### Survey of point defects in crystals that contain silicon: defect formation energy and maximum shift of a host atom

Each of the 17 point defects in crystals that contain silicon in the table has its defect formation energy and maximum shift of a host atom from a calculation with r2SCAN+rVV10, run in the unnamed plane-wave code.

```
crystal      crystal structure                                                defect  defect formation energy (eV)  max. shift of a host atom (Å)
Si3Ge2                    Imm2            Si vacancy (site 1 of 6), cell of 29 atoms                         3.894                           0.24
Si9GeSn2                  P31m                     Cu interstitial, cell of 37 atoms                         1.446                           0.04
Ge2SiN4                    R3m             N vacancy (site 3 of 4), cell of 27 atoms                         4.405                           0.03
Si3N4                   P6_3/m             N vacancy (site 2 of 2), cell of 41 atoms                         6.379                           0.08
Si3Ge4Sn                  P3m1                     Sn interstitial, cell of 33 atoms                         2.630                           1.82
Si4Ge5Sn                 I-4m2                     Si interstitial, cell of 31 atoms                         4.207                           0.16
SiGe               zinc blende                          Ge vacancy, cell of 31 atoms                         4.148                           0.18
Si3Ge5Sn2                 Imm2     Ge-on-Si antisite (site 1 of 2), cell of 30 atoms                        -0.023                           0.04
Si6GeC5                   Pmm2                     Ge interstitial, cell of 49 atoms                         5.760                           0.85
Ti2MoSi6                  C222                      O interstitial, cell of 37 atoms                        -0.509                           0.34
Si9Sn                      R3m     Sn-on-Si antisite (site 1 of 9), cell of 30 atoms                        -0.314                           0.22
NiRuSiGe                  P2_1                   Si-on-Ru antisite, cell of 32 atoms                         3.627                           0.31
CoSi                     P2_13                      B interstitial, cell of 33 atoms                         3.381                           0.30
Ti2CoNi2Si4               P3m1  Ni vacancy (next to 5 Si and 3 Ti), cell of 35 atoms                         2.240                           0.24
Si3GeO8                     P1             O vacancy (site 2 of 8), cell of 23 atoms                         4.417                           0.45
Ti3Co3SiGe2                P-6                   Co-on-Ti antisite, cell of 27 atoms                         2.123                           0.15
CoCuSi4                   R-3m    Cu-on-Si antisite (10-fold site), cell of 24 atoms                         0.462                           0.15
```

For these crystals, the defect formation energy and the maximum shift of a host atom appear unrelated. Of all entries, the Sn interstitial in Si3Ge4Sn shows the largest maximum shift of a host atom and the N vacancy in Ge2SiN4 the smallest maximum shift of a host atom.

The defects are neutral, and their energies refer to atoms exchanged with the pure elements.